## The maximum zone-centre phonon frequency without LO shift, volume per atom and minimum direct gap of crystals that contain sulfur

This section collects the maximum zone-centre phonon frequency without LO shift, volume per atom and minimum direct gap of 11 crystals that contain sulfur. Every value was obtained from PBEsol calculations carried out in GPAW 26.7.0.

\begin{tabular}{lrrrr}
\hline
crystal & structure & max. phonon at Γ, no LO shift (cm⁻¹) & volume per atom (Å³) & minimum direct gap (eV) \\
\hline
CaAl2S4 & spinel & 399.2 & 20.75 & 2.569 \\
Zn2CdHgS4 & Cm & 326.9 & 22.02 & 0.841 \\
CaZn3SeS3 & P3m1 & 364.3 & 22.44 & 1.669 \\
SrMgS2 & P4/mmm & 305.3 & 22.75 & 1.605 \\
Mg3HgS4 & P-4m2 & 382.8 & 23.26 & 1.805 \\
Mg2SeS & P6\_3mc & 383.2 & 24.30 & 2.653 \\
BaHfS3 & P3m1 & 366.7 & 24.43 & 1.639 \\
Zn3Te2S & I-4m2 & 267.5 & 24.73 & 1.042 \\
RbKS & P4/nmm & 199.2 & 32.41 & 2.180 \\
Pb2SeS & P-4m2 & 196.0 & 36.79 & 0.789 \\
HgPb2Te2S & P3m1 & 223.0 & 37.86 & 0.629 \\
\hline
\end{tabular}

Among all entries, the largest minimum direct gap is found for Mg2SeS and the smallest minimum direct gap for HgPb2Te2S, with values of 2.653 eV and 0.629 eV respectively. On the whole, the minimum direct gap follows the maximum zone-centre phonon frequency without LO shift, with crystals of higher maximum zone-centre phonon frequency without LO shift mostly showing a larger minimum direct gap. A counterexample is provided by Zn2CdHgS4, whose maximum zone-centre phonon frequency without LO shift of 326.9 cm⁻¹ is higher than the 199.2 cm⁻¹ of RbKS, while its minimum direct gap of 0.841 eV is smaller than that of RbKS, which is 2.180 eV. RbKS and Pb2SeS have almost the same maximum zone-centre phonon frequency without LO shift, 199.2 cm⁻¹ and 196.0 cm⁻¹, yet their values of the minimum direct gap differ clearly, at 2.180 eV and 0.789 eV. Taking the 3 crystals that contain mercury as one group, their mean minimum direct gap comes to 1.092 eV, against 1.768 eV for all other crystals in the table.